### Calculated formation energy and bulk modulus for crystals of two elements

The table below lists the formation energy and bulk modulus of 14 crystals of two elements, calculated with PBE in SIESTA. The mean atomic mass needs no calculation of this kind, since it follows from the formula of each crystal.

| crystal | structure | formation energy (eV/atom) | bulk modulus (GPa) | mean atomic mass (u) |
|---|---|---|---|---|
| BP | wurtzite | -0.42 | 159.3 | 20.89 |
| LiCl | rock salt | -1.97 | 32.5 | 21.20 |
| Al3Cu | P4/mmm | -0.10 | 93.7 | 36.12 |
| CoSi2 | fluorite | -0.43 | 174.9 | 38.37 |
| NbO2 | P4_2/mnm | -2.55 | 235.5 | 41.63 |
| SrSi2 | I4_1/amd | -0.44 | 51.6 | 47.93 |
| ZnS | zinc blende | -0.92 | 58.2 | 48.72 |
| SiGe | Pmma | 0.02 | 72.7 | 50.36 |
| SiGe | NiAs type | 0.36 | 74.7 | 50.36 |
| ZnCd2 | I4/mmm | 0.08 | 60.6 | 96.73 |
| WSe3 | ReO3 type | 0.25 | 73.3 | 105.19 |
| CsI | CsCl type | -1.92 | 14.8 | 129.91 |
| La3In | Cu3Au type | -0.29 | 40.2 | 132.89 |
| AlW3 | Pm-3n | -0.06 | 253.2 | 144.63 |

Knowing the bulk modulus of one of these crystals doesn't tell you much about its formation energy. The lowest bulk modulus belongs to CsI, at 14.8 GPa. The highest belongs to AlW3, at 253.2 GPa.